# Values of density of states near the Fermi level and Fermi velocity for crystals that contain tungsten

The density of states near the Fermi level and Fermi velocity shown here for 10 crystals that contain tungsten come from optB86b-vdW calculations run in VASP. These calculations start from structures that were relaxed with PBEsol beforehand. Unlike the other columns, the mean atomic mass is simply worked out from each formula.

| crystal | structure | DOS within 0.2 eV of the Fermi level (states/eV per atom) | mean atomic mass (u) | mean Fermi velocity (×10⁵ m/s) |
|---|---|---|---|---|
| HfWN2 | P-6m2 | 0.17 | 97.59 | 2.7 |
| WSiC2 | P3m1 | 0.27 | 58.99 | 4.6 |
| WB | Cmcm | 0.40 | 97.33 | 6.7 |
| NbWC2 | P4/mmm | 0.40 | 75.19 | 8.0 |
| WC | Cmcm | 0.42 | 97.93 | 7.1 |
| WN | WC type | 0.50 | 98.92 | 7.2 |
| WMo | Cmmm | 0.54 | 139.90 | 7.8 |
| WMo2 | Fmmm | 0.58 | 125.25 | 7.3 |
| AlW | Cmcm | 0.62 | 105.41 | 3.9 |
| Nb2W | Fmmm | 0.89 | 123.22 | 5.8 |

Among these, NbWC2 has the highest Fermi velocity (8.0 ×10⁵ m/s) and HfWN2 has the lowest Fermi velocity (2.7 ×10⁵ m/s). The mean atomic mass doesn't follow the Fermi velocity in any obvious pattern across this table.